The table lists the mean nearest-neighbour distance and surface energy of 14 films with (100) faces that contain tellurium, calculated with PET-MAD-S 1.6 in UPET.

```json
[
  {"crystal": "ZrTe(100)", "crystal structure": "Pnma", "film": "14.8 Å", "mean nearest-neighbour distance (Å)": 2.91, "surface energy (J/m²)": 1.3},
  {"crystal": "ZnCd2Te3(100)", "crystal structure": "I-4m2", "film": "6.8 Å", "mean nearest-neighbour distance (Å)": 2.71, "surface energy (J/m²)": 0.3},
  {"crystal": "GeTe(100)", "crystal structure": "rock salt", "film": "6.0 Å", "mean nearest-neighbour distance (Å)": 2.71, "surface energy (J/m²)": 0.1},
  {"crystal": "GaIn3Te4(100)", "crystal structure": "I-42m", "film": "4.1 Å", "mean nearest-neighbour distance (Å)": 2.89, "surface energy (J/m²)": 0.2},
  {"crystal": "As2Te3(100)", "crystal structure": "C2/m", "film": "13.9 Å", "mean nearest-neighbour distance (Å)": 2.68, "surface energy (J/m²)": 0.1},
  {"crystal": "GaIn3Te2Se2(100)", "crystal structure": "C2", "film": "4.1 Å", "mean nearest-neighbour distance (Å)": 2.66, "surface energy (J/m²)": 0.2},
  {"crystal": "SnPbTeS(100)", "crystal structure": "Pmmn", "film": "4.4 Å", "mean nearest-neighbour distance (Å)": 2.73, "surface energy (J/m²)": 0.2},
  {"crystal": "InTlTe2(100)", "crystal structure": "I4/mcm", "film": "12.6 Å", "mean nearest-neighbour distance (Å)": 3.01, "surface energy (J/m²)": 0.2},
  {"crystal": "ZnCd4Te5(100)", "crystal structure": "Imm2", "film": "4.6 Å", "mean nearest-neighbour distance (Å)": 2.69, "surface energy (J/m²)": 0.2},
  {"crystal": "Mg2Zn3Te5(100)", "crystal structure": "Imm2", "film": "4.4 Å", "mean nearest-neighbour distance (Å)": 2.61, "surface energy (J/m²)": 0.3},
  {"crystal": "Cd4HgTe5(100)", "crystal structure": "I-4", "film": "20.5 Å", "mean nearest-neighbour distance (Å)": 2.78, "surface energy (J/m²)": 0.5},
  {"crystal": "Sc5GeTe4(100)", "crystal structure": "I4/m", "film": "9.1 Å", "mean nearest-neighbour distance (Å)": 2.76, "surface energy (J/m²)": 0.8},
  {"crystal": "TaNbTeC(100)", "crystal structure": "Imm2", "film": "6.4 Å", "mean nearest-neighbour distance (Å)": 2.19, "surface energy (J/m²)": 0.9},
  {"crystal": "Sn4PbTe4Se(100)", "crystal structure": "I4mm", "film": "6.8 Å", "mean nearest-neighbour distance (Å)": 2.87, "surface energy (J/m²)": 0.4}
]
```

The mean nearest-neighbour distance is largest for InTlTe2(100), with 3.01 Å, and smallest for TaNbTeC(100), with 2.19 Å. Within this set, the mean nearest-neighbour distance cannot be inferred from the surface energy, as no clear relation between them is seen.